Table of Poisson's ratio and band gap for crystals that contain sulfur

Listed here are 8 crystals that contain sulfur, each with its Poisson's ratio and band gap as calculated in Quantum ESPRESSO at the PBEsol level.

```
crystal  structure  Poisson's ratio  band gap (eV)
Cd4Se3S       P3m1             0.37            0.5
Zn3Te2S       P3m1             0.30            0.4
BaSr3S4      Pm-3m             0.24            2.1
OsS2          Pa-3             0.22            0.0
GeSnS2      P4/mmm             0.28            0.0
PdPtS2      I4_122             0.41            0.0
Zn2BeS3       Imm2             0.29            2.9
NiS      rock salt             0.34            0.0
```

In this table the band gap and the Poisson's ratio show no clear relation to each other.